The table lists 13 films with (010) faces. For each, it gives the density of states near the Fermi level, work function and surface energy. All values were calculated with PBEsol in VASP.

| crystal | crystal structure | film | DOS within 0.2 eV of the Fermi level (states/eV per atom) | work function (eV) | surface energy (J/m²) |
|---|---|---|---|---|---|
| TaW3(010) | Cmmm | 6.8 Å | 0.86 | 4.9 | 3.45 |
| NiPdSi2(010) | Pmn2_1 | 10.7 Å | 0.34 | 4.8 | 1.92 |
| LuZr(010) | Cm | 6.6 Å | 1.29 | 3.1 | 1.44 |
| HfTa3(010) | Cmmm | 9.5 Å | 1.55 | 4.5 | 2.25 |
| TiCoMo(010) | Ima2 | 8.8 Å | 1.22 | 3.8 | 2.88 |
| Hf2Ta3C5(010) | Immm | 9.0 Å | 0.22 | 3.7 | 1.76 |
| Au3Pt(010) | C2/m | 7.1 Å | 0.41 | 5.2 | 1.46 |
| PdSe2(010) | Pa-3 | 9.4 Å | 0.41 | 4.8 | 0.35 |
| TiO(010) | C2/m | 4.1 Å | 0.51 | 2.8 | 1.25 |
| V2CoSe4(010) | C2/m | 6.7 Å | 0.72 | 4.9 | 0.81 |
| AlGa(010) | Cm | 8.9 Å | 0.46 | 4.0 | 0.89 |
| NbMnP(010) | Pnma | 3.6 Å | 0.86 | 4.4 | 2.77 |
| PdSi(010) | Pnma | 5.1 Å | 0.38 | 4.7 | 1.53 |

The top value of the work function belongs to Au3Pt(010): 5.2 eV. The bottom value belongs to TiO(010): 2.8 eV. Compare the density of states near the Fermi level with the work function. No clear pattern appears.